## Volume per atom, band gap and lattice parameter c of crystals of space group R-3m that contain phosphorus

These 7 crystals of space group R-3m that contain phosphorus are listed with their volume per atom, band gap and lattice parameter c, which we calculated with revTPSS in VASP. Mean atomic mass is read off the composition, so it is not a result of the runs.

| crystal | volume per atom (Å³) | band gap (eV) | c (Å) | mean atomic mass (u) |
|---|---|---|---|---|
| Ca2MgP2O8 | 11.1 | 5.0 | 18.2173 | 23 |
| Ca3P2O8 | 11.5 | 5.7 | 18.7771 | 24 |
| Fe2PBr | 14.6 | 0.0 | 17.2178 | 56 |
| AlP | 21.2 | 0.7 | 19.7113 | 29 |
| K4ZnP2 | 34.1 | 1.2 | 26.1393 | 41 |
| K4CdP2 | 36.7 | 1.0 | 27.2620 | 47 |
| K4SnP2 | 37.3 | 0.0 | 27.3823 | 48 |

K4SnP2 has the largest lattice parameter c in the table, 27.3823 Å, while Fe2PBr has the smallest, 17.2178 Å. A larger volume per atom usually comes with a larger lattice parameter c here, with some exceptions. Take Fe2PBr and Ca2MgP2O8: the volume per atom is larger for Fe2PBr (14.6 Å³ against 11.1 Å³), but the lattice parameter c is smaller (17.2178 Å against 18.2173 Å).